## Calculated mean nearest-neighbour distance and band gap of crystals of space group P-4m2 that contain selenium

The table lists 9 crystals of space group P-4m2 that contain selenium. For each, it gives the mean nearest-neighbour distance and band gap. The values were calculated with r2SCAN in VASP.

\begin{tabular}{lrr}
\hline
crystal & mean nearest-neighbour distance (Å) & band gap (eV) \\
\hline
Ca2SeS & 2.762 & 3.501 \\
In3AgSb2Se2 & 2.722 & 0.000 \\
Be2SeS & 2.155 & 2.985 \\
InAuSe2 & 2.610 & 0.000 \\
Mg2SeS & 2.488 & 3.476 \\
Li2CrSe2 & 2.552 & 0.000 \\
ZnBeSe2 & 2.310 & 3.016 \\
InAgSe2 & 2.625 & 0.168 \\
ZrHfSe4 & 2.662 & 0.633 \\
\hline
\end{tabular}

Knowing the mean nearest-neighbour distance did not help to predict the band gap here. The two were not clearly related. In Be2SeS 2.985 eV, Mg2SeS 3.476 eV, Ca2SeS 3.501 eV, one element moved down its group. The band gap rose without a break. The 3 crystals that contain sulfur had a mean band gap of 3.321 eV. The others averaged 0.636 eV.